# Table of effective electron mass and minimum direct gap for crystals of space group C2

All 9 crystals of space group C2 in the table were calculated in VASP with LDA, and the effective electron mass and minimum direct gap given are the resulting values. Before these calculations, all structures had been relaxed using PBE.

```
crystal	electron mass (mₑ)	minimum direct gap (eV)
YScSi2O7	1.87	4.7
Si3Ge3N8	0.35	2.7
ScInSi2O7	0.53	3.3
Ge3Se2O4	0.30	1.0
Si3Se2O4	0.43	2.5
ScAlSi2O7	1.48	4.5
Sn3Se2O4	0.25	0.7
SrAg4PbO4	0.74	1.9
ScGaSi2O7	0.61	3.9
```

The minimum direct gap ranges from 0.7 eV for Sn3Se2O4 up to 4.7 eV for YScSi2O7. On the whole, crystals with a larger minimum direct gap also have a larger effective electron mass, though the trend is not strict. Comparing Si3Ge3N8 and SrAg4PbO4 shows an exception. The minimum direct gap is larger for Si3Ge3N8 (2.7 eV) than for SrAg4PbO4 (1.9 eV). The effective electron mass, however, is smaller for Si3Ge3N8 (0.35 mₑ) than for SrAg4PbO4 (0.74 mₑ). In Si3Se2O4 2.5 eV, Ge3Se2O4 1.0 eV, Sn3Se2O4 0.7 eV, where only one element moves down its group of the periodic table, the minimum direct gap goes down each time.